### Computed surface energy relative to the bulk and H2, ionisation energy, minimum direct gap and electron affinity of films that contain silicon

The table lists 10 films that contain silicon. For each, it gives the surface energy relative to the bulk and H2, ionisation energy, minimum direct gap and electron affinity. The values were calculated with PBE in VASP 6.6.1.

```
crystal         crystal structure              film  surface energy against bulk and H2 (J/m²)  ionisation energy (eV)  minimum direct gap (eV)  electron affinity (eV)
SiC(10-10)               wurtzite  10.7 Å, H-capped                                     -0.046                     4.9                    3.004                   2.182
Si3Sn(10-10)                P-3m1   7.0 Å, H-capped                                      0.107                     4.4                    0.609                   3.835
Si4GeSn(11-20)               P3m1   4.0 Å, H-capped                                      0.139                     5.1                    2.005                   3.071
Si3Ge(010)                 P2_1/m   7.8 Å, H-capped                                      0.179                     4.9                    1.943                   3.201
SiGe(110)             zinc blende  11.9 Å, H-capped                                      0.215                     4.5                    1.030                   3.484
Si2Ge3Sn(100)               I-4m2   6.1 Å, H-capped                                      0.248                     4.5                    1.036                   3.483
SiGe5(11-20)                 P3m1   4.0 Å, H-capped                                      0.258                     5.0                    2.090                   3.105
SiGe3(11-20)                  R3m   8.0 Å, H-capped                                      0.271                     4.5                    1.210                   3.405
Si3Ge2(100)                  C2/m   5.7 Å, H-capped                                      0.280                     4.9                    1.570                   3.362
Si2GeSn3(010)                Imm2   6.5 Å, H-capped                                      0.325                     4.3                    0.358                   3.987
```

Of all the crystals, SiC(10-10) reached the largest minimum direct gap: 3.004 eV. Si2GeSn3(010) had the smallest minimum direct gap: 0.358 eV. Electron affinity and minimum direct gap tended to move in opposite directions. A larger electron affinity usually came with a smaller minimum direct gap.

The tendency failed for SiGe5(11-20) and Si4GeSn(11-20). SiGe5(11-20) had a larger electron affinity (3.105 eV against 3.071 eV). But its minimum direct gap of 2.090 eV was larger than the 2.005 eV of Si4GeSn(11-20). The mean minimum direct gap was 1.002 eV for the 4 crystals that contain tin. It was 1.808 eV for all other crystals.